I ran LDA calculations in CP2K for 14 crystals that contain phosphorus, and the table below gives the Fermi velocity, formation energy, mean nearest-neighbour distance and density of states near the Fermi level that came out of them.

| crystal | structure | mean Fermi velocity (×10⁵ m/s) | formation energy (eV/atom) | mean nearest-neighbour distance (Å) | DOS within 0.2 eV of the Fermi level (states/eV per atom) |
|---|---|---|---|---|---|
| BP | WC type | 15.10 | 0.829 | 2.1587 | 0.30 |
| Ga2SbP | P4/mmm | 8.45 | 0.098 | 2.6889 | 0.52 |
| In2SbP | P4/mmm | 7.84 | 0.069 | 2.8617 | 0.56 |
| GaInPI | P4mm | 7.14 | -0.054 | 2.7588 | 0.40 |
| MoP | WC type | 6.49 | -0.745 | 2.4287 | 0.37 |
| Al2SbP | P4/mmm | 6.27 | -0.041 | 2.6764 | 0.47 |
| AlTlPN | R3m | 5.84 | -0.313 | 2.1598 | 0.37 |
| ScInP2 | P4/mmm | 5.66 | -0.717 | 2.6461 | 0.34 |
| Ni2AsP | P-6m2 | 5.61 | -0.371 | 2.3329 | 0.48 |
| AlPN2 | P-6m2 | 5.17 | -0.257 | 1.8003 | 0.38 |
| CdSiP2 | P3m1 | 4.12 | 0.027 | 2.2807 | 0.34 |
| Mo2PN | P-6m2 | 4.07 | -0.634 | 2.2500 | 0.61 |
| ZrMoPCl | Pmm2 | 2.73 | -0.838 | 2.5010 | 0.45 |
| Co2PF | R-3m | 2.73 | -0.654 | 2.1953 | 0.69 |

The formation energy and the Fermi velocity broadly go together here, so that a higher formation energy usually comes with a higher Fermi velocity. Not every pair fits, though. CdSiP2 has a formation energy of 0.027 eV/atom and MoP one of -0.745 eV/atom, so CdSiP2 is the one with the higher formation energy, and still its Fermi velocity of 4.12 ×10⁵ m/s is lower than the 6.49 ×10⁵ m/s of MoP.